Each row of the table is one of 9 crystals that contain tin, with its volume per atom and formation energy as obtained from SevenNet-l3i5 calculations in SevenNet.

| crystal | volume per atom (Å³) | formation energy (eV/atom) |
|---|---|---|
| Ca2ZrSnO6 (Pmm2) | 14.284 | -2.614 |
| CaSn2O5 (C2/c) | 14.615 | -1.927 |
| LaNbSn2O6 (Fm-3m) | 16.269 | -1.947 |
| Mg2GeSnO6 (Cm) | 12.242 | -1.956 |
| SrTi2SnO6 (Fm-3m) | 12.282 | -2.664 |
| ZrSnTe3 (R3m) | 37.536 | -0.426 |
| Li2Ag2Sn2Sb3As (Fmm2) | 27.347 | -0.190 |
| La6ZnSnC2 (P4/mmm) | 28.541 | -0.354 |
| ZrSnPb2O6 (Amm2) | 14.708 | -1.904 |

The highest formation energy in the table belongs to Li2Ag2Sn2Sb3As (-0.190 eV/atom), and the lowest to SrTi2SnO6 (-2.664 eV/atom). As a general tendency, the volume per atom and the formation energy rise together: crystals whose volume per atom is larger usually have a higher formation energy. This does not hold for ZrSnTe3 and Li2Ag2Sn2Sb3As. Although ZrSnTe3 has the larger volume per atom of the two (37.536 Å³ against 27.347 Å³), its formation energy is lower, at -0.426 eV/atom against -0.190 eV/atom. Among the crystals, 6 contain oxygen. Their mean formation energy is -2.169 eV/atom, compared with -0.323 eV/atom for the remaining ones.